### Maximum atomic spin moment, volume per atom, maximum zone-centre phonon frequency without LO shift and minimum optical phonon frequency of crystals of two elements

The table below lists the maximum atomic spin moment, volume per atom, maximum zone-centre phonon frequency without LO shift and minimum optical phonon frequency of 8 crystals of two elements, all calculated with vdW-DF-C09 in SIESTA 5.4.2.

```
crystal               max. spin moment of an atom (μB)  volume per atom (Å³)  max. phonon at Γ, no LO shift (cm⁻¹)  min. optical phonon at Γ (cm⁻¹)
MnBr2 (rutile)                                    4.51                  25.5                                   203                              -37
VTe2 (CdI2 type)                                  1.12                  24.9                                   263                              106
FeBr2 (rutile)                                    3.46                  23.1                                   212                              -42
MnTe (NiAs type)                                  3.88                  21.6                                   187                              131
MnCl2 (R-3m)                                      4.60                  21.6                                   262                              149
Fe2Ni (antifluorite)                              2.79                  13.1                                   234                              154
NiCl2 (R-3m)                                      1.42                  18.7                                   270                              175
NiBr2 (R-3m)                                      1.36                  22.4                                   210                              109
```

Here the two properties run against each other: where the volume per atom is larger, the minimum optical phonon frequency is usually lower. An exception appears with MnBr2 and FeBr2. Although MnBr2 has the larger volume per atom (25.5 Å³ against 23.1 Å³), its minimum optical phonon frequency of -37 cm⁻¹ is higher than the -42 cm⁻¹ of FeBr2. If we pick out the 3 crystals that contain bromine, their mean minimum optical phonon frequency is 10 cm⁻¹, compared with 143 cm⁻¹ for the remaining ones. Before going on, check the phonon frequencies for negative values. A negative value here means the frequency is imaginary, and that in turn means the structure is not stable in this form.